# The gap between filled and empty levels and outward shift of the neighbours of oxygen vacancies

For each of 12 oxygen vacancies, the table gives the gap between filled and empty levels and outward shift of the neighbours as calculated with PBE in the unnamed code.

```
crystal,crystal structure,defect,gap between filled and empty levels (eV),mean outward shift of neighbours (Å)
InGaZnO4,R3m,"O vacancy (next to 1 Ga), +0.8% biaxial strain in the (0001) plane, cell of 27 atoms",0.30,0.14
SrTiO3,cubic perovskite,"O vacancy, cell of 39 atoms",0.00,0.08
LiTaO3,R3c,"O vacancy, cell of 39 atoms",0.61,0.03
ZrTiPb2O6,I4mm,"O vacancy (next to 1 Zr), cell of 29 atoms",0.00,0.02
ScGaO3,Cm,"O vacancy (next to 1 Ga and 3 Sc), cell of 29 atoms",1.85,-0.04
Al4Bi2O9,Pbam,"O vacancy (site 2 of 4), cell of 29 atoms",1.05,-0.05
Zn6CdO7,C2/m,"O vacancy (site 2 of 4), cell of 41 atoms",0.86,-0.06
ZnSiO3,C2/m,"O vacancy (2-fold site), cell of 29 atoms",2.70,-0.07
MgCo2O4,spinel,"O vacancy, cell of 27 atoms",0.72,-0.07
Mg2SiO4,spinel,"O vacancy, cell of 55 atoms",3.02,-0.08
AlGa3O6,R3,"O vacancy (site 1 of 2), cell of 39 atoms",2.49,-0.09
Mg2Zn3O5,R3m,"O vacancy (site 4 of 5), cell of 29 atoms",1.08,-0.12
```

On the whole, a larger gap between filled and empty levels goes with a smaller outward shift of the neighbours. The O vacancy in ScGaO3 is an exception: its gap between filled and empty levels is larger than that of the O vacancy in MgCo2O4 (1.85 eV against 0.72 eV), yet its outward shift of the neighbours is larger (-0.04 Å against -0.07 Å). The O vacancy in ZnSiO3 and the O vacancy in Mg2Zn3O5 likewise break the trend. The gap between filled and empty levels of the O vacancy in ZnSiO3 is larger, at 2.70 eV compared with 1.08 eV, whereas its outward shift of the neighbours is larger: -0.07 Å against -0.12 Å for the O vacancy in Mg2Zn3O5.